**Crystals that contain aluminium: density, band gap, volume per atom and bulk modulus**

Listed are 7 crystals that contain aluminium and their density, band gap, volume per atom and bulk modulus. The calculations used HSEsol and were carried out in the unnamed code. These results say nothing about whether each crystal can actually be made. Some are known only from calculations.

```json
[
  {"crystal": "LiAl2AgTe4", "structure": "I-4", "density (g/cm³)": 4.79, "band gap (eV)": 2.764, "volume per atom (Å³)": 29.4, "bulk modulus (GPa)": 40},
  {"crystal": "LiAl2AgSe4", "structure": "I-4", "density (g/cm³)": 4.32, "band gap (eV)": 3.134, "volume per atom (Å³)": 23.3, "bulk modulus (GPa)": 51},
  {"crystal": "LiAl2AgS4", "structure": "I-4", "density (g/cm³)": 3.08, "band gap (eV)": 3.897, "volume per atom (Å³)": 20.0, "bulk modulus (GPa)": 61},
  {"crystal": "HfZn3Al3", "structure": "R-3m", "density (g/cm³)": 6.07, "band gap (eV)": 0.000, "volume per atom (Å³)": 17.8, "bulk modulus (GPa)": 89},
  {"crystal": "HfZn3Al2Ga", "structure": "C2/m", "density (g/cm³)": 6.68, "band gap (eV)": 0.000, "volume per atom (Å³)": 17.7, "bulk modulus (GPa)": 90},
  {"crystal": "HfZn3AlGa2", "structure": "C2/m", "density (g/cm³)": 7.28, "band gap (eV)": 0.000, "volume per atom (Å³)": 17.6, "bulk modulus (GPa)": 90},
  {"crystal": "Ta6AlNi", "structure": "Pm-3", "density (g/cm³)": 14.79, "band gap (eV)": 0.000, "volume per atom (Å³)": 16.4, "bulk modulus (GPa)": 209}
]
```

Among these crystals, Ta6AlNi has the highest bulk modulus (209 GPa) and LiAl2AgTe4 the lowest bulk modulus (40 GPa). In most pairs of crystals, the one with the higher bulk modulus has the smaller volume per atom. Replacing one element by the next one down its group lowers the bulk modulus each time: LiAl2AgS4 61 GPa, LiAl2AgSe4 51 GPa, LiAl2AgTe4 40 GPa.